This table holds calculated formation energy and estimated Vickers hardness for 9 crystals of space group Cm that contain phosphorus. The calculations used r2SCAN and were run in the unnamed code.

| crystal | formation energy (eV/atom) | estimated Vickers hardness (GPa) |
|---|---|---|
| B6PN5 | -0.8031 | 46.0 |
| Al2B4Sb2AsP3 | -0.0651 | 11.9 |
| AlB2SbAsP | -0.0134 | 11.5 |
| AlGaInP3 | -0.5238 | 7.0 |
| Al5Ga3As4P4 | -0.3590 | 7.0 |
| GaInP2 | -0.2833 | 6.6 |
| AlGaIn2P4 | -0.4913 | 6.5 |
| AlGaIn2AsP3 | -0.4753 | 6.2 |
| In4SbAsP2 | -0.3097 | 4.3 |

Across the table, the estimated Vickers hardness and the formation energy vary without a clear pattern between them.